Table of distance to the site's neighbours, substitution energy and change in volume per atom for point defects in crystals that contain indium

Listed here are 6 point defects in crystals that contain indium with their distance to the site's neighbours, substitution energy and change in volume per atom, calculated at the PET-OMat-S level using UPET.

| crystal | crystal structure | defect | mean distance to neighbours (Å) | substitution energy (eV) | change in volume (%) |
|---|---|---|---|---|---|
| AlIn5As2P4 | P3m1 | Te-doped, cell of 48 atoms | 2.869 | 0.1 | 1.16 |
| GaInAs2 | P-4m2 | Cd-doped, cell of 32 atoms | 2.661 | 0.6 | 1.02 |
| AlIn2As3 | P3m1 | Se-doped, cell of 48 atoms | 2.765 | −0.5 | 0.40 |
| ScAl3In2N6 | P3m1 | Sn-doped, cell of 36 atoms | 2.057 | 0.0 | −0.62 |
| Al3GaInAs5 | R3m | Zn-doped, cell of 40 atoms | 2.453 | 0.0 | −1.33 |
| GaIn3P4 | Cm | Zn-doped, cell of 32 atoms | 2.397 | 0.2 | −1.59 |

The distance to the site's neighbours is largest for Te-doped AlIn5As2P4 and smallest for Sn-doped ScAl3In2N6, with values of 2.869 Å and 2.057 Å. Where one crystal has a larger change in volume per atom than another, its distance to the site's neighbours is in most cases larger too. Cd-doped GaInAs2 does not fit this tendency: its change in volume per atom is larger than that of Se-doped AlIn2As3 (1.02 % against 0.40 %), yet its distance to the site's neighbours is smaller (2.661 Å against 2.765 Å).